SevenNet-l3i5 calculations in SevenNet gave the substitution energy and distance to the site's neighbours listed here for 13 germanium-doped crystals.

```
crystal	crystal structure	defect	substitution energy (eV)	mean distance to neighbours (Å)
Sb	R-3m	Ge-doped, cell of 32 atoms	0.29	3.10
Nb3Si	Pm-3n	Ge-doped, cell of 32 atoms	0.31	2.88
NbAl6Mo	P4/mmm	Ge-doped, cell of 32 atoms	0.25	2.78
Al3InAs4	I4/mmm	Ge-doped, cell of 32 atoms	0.63	2.71
TiSi	Pnma	Ge-doped, cell of 32 atoms	0.45	2.61
GaAlAs2	R3m	Ge-doped, cell of 28 atoms	0.87	2.51
SiPb	wurtzite	Ge-doped, cell of 36 atoms	-0.65	2.48
AlGaSbAs	Pmm2	Ge-doped, −3% biaxial strain in the (001) plane, cell of 32 atoms	0.08	2.47
Al2AsP	P-4m2	Ge-doped, cell of 32 atoms	1.60	2.46
InP	zinc blende	Ge-doped, cell of 54 atoms	0.51	2.42
Si	diamond	Ge-doped, cell of 32 atoms	0.04	2.41
GaIn2P3	P3m1	Ge-doped, cell of 24 atoms	0.40	2.40
Al2O3	R-3c	Ge-doped, cell of 40 atoms	5.68	2.03
```

The data gave no sign of a clear link between distance to the site's neighbours and substitution energy. In substitution energy, the table spanned -0.65 eV (Ge-doped SiPb) to 5.68 eV (Ge-doped Al2O3).

Defect energies are for neutral defects, with atoms taken from or given to the pure elements.